We calculated the formation energy, density, elastic constant C44 and bulk modulus of 11 crystals with the rock-salt structure with r2SCAN, using GPAW 26.7.0. The table shows the results.

```
crystal  formation energy (eV/atom)  density (g/cm³)  C44 (GPa)  bulk modulus (GPa)
LiCl                         −2.064              2.1       27.0                36.4
LaBi                         −1.319              7.8       19.8                51.2
ZnTe                         −0.230              6.8       24.4                61.7
TaC                          −0.729             14.4      192.9               335.3
SnS                          −0.409              5.1       21.1                58.9
MgO                          −2.964              3.6      154.7               166.3
ZnS                          −0.686              5.0       63.5                97.9
ScBi                         −0.868              7.8       25.9                63.7
InP                          −0.113              5.8       34.1                84.6
PtS                          −0.069             11.9       21.9               162.2
CdTe                         −0.391              7.1       20.6                54.5
```

The bulk modulus ranges from 36.4 GPa for LiCl to 335.3 GPa for TaC. As a tendency, the elastic constant C44 increases with the bulk modulus, so crystals with a higher bulk modulus mostly show a higher elastic constant C44. SnS and LiCl break the pattern. The bulk modulus is 58.9 GPa for SnS and 36.4 GPa for LiCl, yet the elastic constant C44 of SnS, 21.1 GPa, is lower than the 27.0 GPa of LiCl.